The table below collects the maximum gap near the Fermi level and distance to the site's neighbours of 12 cadmium-doped crystals, all of which were calculated at the PBE level with the unnamed code.

\begin{tabular}{lrrrr}
\hline
crystal & crystal structure & defect & max. gap near the Fermi level (eV) & mean distance to neighbours (Å) \\
\hline
TlBiTe2 & R-3m & Cd-doped, cell of 28 atoms & 0.38 & 3.29 \\
Cs6InAs3 & P2\_1/m & Cd-doped, cell of 40 atoms & 0.40 & 2.70 \\
GaAlAs2 & R3m & Cd-doped, cell of 28 atoms & 0.50 & 2.62 \\
ScAlIn2N4 & P2/m & Cd-doped, −1\% biaxial strain in the (001) plane, cell of 32 atoms & 0.71 & 2.34 \\
MnS & R-3m & Cd-doped, cell of 28 atoms & 0.78 & 2.67 \\
SrLiSbS3 & P2\_1/c & Cd-doped, cell of 24 atoms & 0.95 & 2.66 \\
NaLuS2 & R-3m & Cd-doped, cell of 28 atoms & 1.91 & 2.90 \\
Ba2ZrHfO6 & P4/mmm & Cd-doped, cell of 40 atoms & 2.44 & 2.93 \\
MgZnSiGeO6 & R3 & Cd-doped, cell of 40 atoms & 3.03 & 2.26 \\
Al3GaO6 & Cm & Cd-doped, cell of 40 atoms & 3.29 & 2.09 \\
ScAlMgO4 & R3m & Cd-doped, cell of 28 atoms & 3.37 & 2.13 \\
KZnF3 & cubic perovskite & Cd-doped, cell of 40 atoms & 3.56 & 2.21 \\
\hline
\end{tabular}

At one end of the range of distances to the site's neighbours stands Cd-doped TlBiTe2 with 3.29 Å, at the other Cd-doped Al3GaO6 with 2.09 Å. In most of these crystals a larger maximum gap near the Fermi level is matched by a smaller distance to the site's neighbours, although this holds as a tendency rather than a rule. A counterexample is provided by Cd-doped Ba2ZrHfO6, whose maximum gap near the Fermi level is larger than that of Cd-doped GaAlAs2 (2.44 eV against 0.50 eV) while its distance to the site's neighbours is larger (2.93 Å against 2.62 Å). The 4 crystals that contain aluminium have a mean distance to the site's neighbours of 2.29 Å, compared with 2.70 Å for the remainder.